# Crystals of four elements: calculated Debye temperature and density

Below are 18 crystals of four elements. For each one, VASP calculations at the PBE level give the Debye temperature and density shown. Compared with measurements, PBE typically gives slightly larger volumes and therefore slightly lower densities.

```
crystal             elastic Debye temperature (K)  density (g/cm³)
WMoSiN (Pmm2)                               434.6           10.318
ScGaBi2O6 (R3)                              325.1            7.809
Ga2In2AsN3 (Pm)                             371.9            6.114
Hf2TiSi3C6 (P31m)                           482.5            6.092
Mg3SnPb2Se6 (C2/m)                          247.0            5.942
Cs2HgPbF6 (P4/mmm)                          197.5            5.939
Na2LiRh3O6 (C2/m)                           481.2            5.902
AlIn2Cu3O6 (C2/m)                           399.0            5.814
NaLaBiI (P4/mmm)                            173.7            5.702
HfSiN2O (P2_1)                              378.0            5.252
Cs2GaAgF6 (Fm-3m)                           181.6            5.128
Sc2InCuO4 (P-6m2)                           451.1            4.946
GaCuSeS (Cc)                                309.5            4.861
MgZnIn4S8 (F-43m)                           290.9            4.227
MnZnSO (P3m1)                               334.0            4.169
AlGaSbP (Pm)                                323.1            4.093
Cs4VInP4 (I222)                             121.4            3.788
Al3Ga3AsP5 (Pmm2)                           447.5            3.378
```

Knowing the density of a crystal here tells you little about its Debye temperature. The density is 5.939 g/cm³ for Cs2HgPbF6 and 5.902 g/cm³ for Na2LiRh3O6, almost equal. The Debye temperature, however, is 197.5 K for Cs2HgPbF6 and 481.2 K for Na2LiRh3O6. Averaged over the 3 crystals that contain caesium, the Debye temperature comes to 166.8 K. The other crystals give a mean of 363.3 K. The Debye temperature is highest for Hf2TiSi3C6, at 482.5 K, and lowest for Cs4VInP4, at 121.4 K.